**Crystals of space group P3m1: Poisson's ratio, formation energy and longitudinal speed of sound**

This table contains calculated values of Poisson's ratio, formation energy and longitudinal speed of sound for 10 crystals of space group P3m1. All calculations were done in UPET 0.3.1 using PET-OMAD-S.

| crystal | Poisson's ratio | formation energy (eV/atom) | longitudinal speed of sound (km/s) |
|---|---|---|---|
| MgZnCd2S4 | 0.3567 | -0.86 | 4.647 |
| ZnCd2HgSe2S2 | 0.3629 | -0.52 | 3.697 |
| MgHg3Se2S2 | 0.3926 | -0.44 | 3.187 |
| In3As2P | 0.2936 | -0.19 | 4.145 |
| Ga3AsPN | 0.2930 | -0.19 | 5.323 |
| MgSiAs2 | 0.3509 | -0.12 | 4.578 |
| AlTlAsP | 0.3114 | -0.09 | 4.132 |
| Ga2BSb3 | 0.2777 | 0.17 | 4.197 |
| GaBSb2 | 0.2760 | 0.28 | 4.428 |
| Si4Ge3Sn2C3 | 0.2710 | 0.40 | 6.019 |

There is a tendency for the Poisson's ratio to be lower in crystals whose formation energy is higher. This does not hold for MgHg3Se2S2 and MgZnCd2S4: MgHg3Se2S2 has the higher formation energy of the two, -0.44 eV/atom compared with -0.86 eV/atom, while its Poisson's ratio of 0.3926 is higher than the 0.3567 of MgZnCd2S4. With 0.40 eV/atom, Si4Ge3Sn2C3 has the highest formation energy in the table, while MgZnCd2S4 has the lowest, -0.86 eV/atom. The calculations say nothing about whether all of these crystals can be made, and some of them exist only on paper.